Table of calculated Poisson's ratio and band gap for crystals of space group C2/m that contain carbon

For 7 crystals of space group C2/m that contain carbon, the Poisson's ratio and band gap were calculated with PBE. The calculations were performed with VASP, and the results are collected in the table.

| crystal | Poisson's ratio | band gap (eV) |
|---|---|---|
| KYC4 | 0.307 | 2.21 |
| AlAuC2N4 | 0.294 | 2.07 |
| Sr2P2CCl2 | 0.370 | 1.62 |
| Rb4PdPtC4 | 0.307 | 1.31 |
| Ca4TeCI2 | 0.227 | 0.90 |
| Hf6C5 | 0.191 | 0.00 |
| Hf5NbC6 | 0.194 | 0.00 |

With 0.370, Sr2P2CCl2 has the highest Poisson's ratio of all crystals in the table, whereas the Poisson's ratio of Hf6C5 is lowest, at 0.191. Where the band gap is larger, the Poisson's ratio is mostly higher too. This trend is not followed by KYC4 and Sr2P2CCl2. For KYC4, the band gap is 2.21 eV and the Poisson's ratio is 0.307, while for Sr2P2CCl2 they are 1.62 eV and 0.370. Thus the band gap of KYC4 is larger, but its Poisson's ratio is lower.

Band gaps from PBE tend to be smaller than measured band gaps. The calculations do not establish that each of these crystals can be made, and several are known only as hypothetical structures.